Crystals that contain iron: calculated net spin moment per atom and density of states near the Fermi level

For 17 crystals that contain iron, the net spin moment per atom and density of states near the Fermi level were calculated with PBE using GPAW 26.7.0, and the results are collected in the table below. The crystal structures were relaxed beforehand with PBEsol. The calculations do not produce the mean atomic mass, which is determined by the formula of each crystal.

```
crystal,structure,mean atomic mass (u),net moment per atom (μB),DOS within 0.2 eV of the Fermi level (states/eV per atom)
Fe3CoB4,Pm,34,0.414,0.69
FeNi3B4,Cm,34,0.056,0.38
FeCoNi2B2,Fmm2,42,0.463,0.93
MnFe3,P4/mmm,56,1.778,0.98
FeNi,I4_1/amd,57,1.627,0.99
Fe3Co2Ni,P-3m1,57,2.029,1.19
FeCo,I4_1/amd,57,1.988,1.15
MgFeCuMo,P4mm,60,0.588,0.65
Fe3Ge,P6_3/mmc,60,1.547,0.65
FeNiGe,P6_3/mmc,62,0.706,1.03
Fe7W,Im-3m,72,1.712,0.58
Mn2Fe5Pt,Amm2,73,1.907,1.24
MnFe6Pt,P4/mmm,73,2.095,1.09
Fe3RuSn4,R3,93,0.580,0.94
In8CdFe,C222,109,0.167,0.56
CaMnFeBi2,I-4m2,114,0.973,0.76
Fe3Pt2Re3,Amm2,140,0.424,0.80
```

Of the crystals listed, MnFe6Pt has the largest net spin moment per atom (2.095 μB) and FeNi3B4 the smallest (0.056 μB). On the whole, the density of states near the Fermi level tends to rise with the net spin moment per atom. Fe7W and FeCoNi2B2 go against this tendency. Fe7W has the larger net spin moment per atom (1.712 μB against 0.463 μB), yet its density of states near the Fermi level is lower (0.58 states/eV per atom against 0.93 states/eV per atom). The comparison of Fe3Ge with Fe3RuSn4 also runs counter to the trend. With 1.547 μB, Fe3Ge has the larger net spin moment per atom (the value for Fe3RuSn4 is 0.580 μB), but its density of states near the Fermi level of 0.65 states/eV per atom is lower than the 0.94 states/eV per atom obtained for Fe3RuSn4.